For 10 point defects in crystals that contain tungsten, distance to the site's neighbours and change in volume per atom were computed using PET-OMat-S in UPET 0.3.1, and the results are collected below.

| crystal | crystal structure | defect | mean distance to neighbours (Å) | change in volume (%) |
|---|---|---|---|---|
| TiTaW2 | P2/m | 25% Bi | 3.049 | 6.2 |
| GaW3N | Pm-3m | 25% S | 2.240 | 6.0 |
| BaWO4 | I4_1/a | Rb-doped, cell of 24 atoms | 2.909 | 1.4 |
| NbAl10W | P312 | Cd-doped, cell of 48 atoms | 2.874 | 1.1 |
| WMoN | I4_1md | 10% B | 2.144 | 1.0 |
| TaW2Si6 | C2/m | Sc-doped, cell of 45 atoms | 2.712 | 0.5 |
| ZrGa6W | C2/m | 5.56% Ge | 2.857 | 0.4 |
| W4Si5Ge3 | Amm2 | 8.33% Mo | 2.662 | 0.0 |
| WB2 | P6_3/mmc | C-doped, cell of 48 atoms | 1.803 | -0.3 |
| SrCaW2O8 | I-4 | Ta-doped, cell of 24 atoms | 1.878 | -0.4 |

In general, distance to the site's neighbours and change in volume per atom go up together here, with a few departures. Not every pair fits. ZrGa6W with 5.56% Ge has 2.857 Å for the distance to the site's neighbours and GaW3N with 25% S has 2.240 Å, but the change in volume per atom of ZrGa6W with 5.56% Ge (0.4 %) is smaller than that of GaW3N with 25% S (6.0 %). Between Ta-doped SrCaW2O8 (-0.4 %) and TiTaW2 with 25% Bi (6.2 %) lies the whole spread of change in volume per atom in this table.